# Calculated elastic constant C13, formation energy and elastic constant C33 for crystals that contain silicon

Elastic constant C13, formation energy and elastic constant C33 of 7 crystals that contain silicon, from SevenNet-l3i5 calculations in SevenNet.

```
crystal	C13 (GPa)	formation energy (eV/atom)	C33 (GPa)
SiSnPbC (P3m1)	25.60	0.5951	111.69
Si5Ge6Sn (P3m1)	41.82	0.0472	121.36
NiRuSi4 (R-3m)	134.72	-0.3979	172.90
Co3NiSi3Ge (R3)	156.72	-0.4956	296.33
Zr3Co3Si2Ge (P-6)	143.25	-0.7909	242.43
Zr3CuPd3Si2 (P-62m)	134.01	-0.8216	195.90
HfTiSiC (R3m)	126.14	-0.8272	267.59
```

- The highest formation energy belongs to SiSnPbC at 0.5951 eV/atom, the lowest formation energy to HfTiSiC at −0.8272 eV/atom.
- Where formation energy is higher, elastic constant C33 is mostly lower.
- Against the trend, Co3NiSi3Ge has a higher formation energy than Zr3CuPd3Si2, −0.4956 eV/atom against −0.8216 eV/atom, while its elastic constant C33 of 296.33 GPa is higher than the 195.90 GPa of Zr3CuPd3Si2.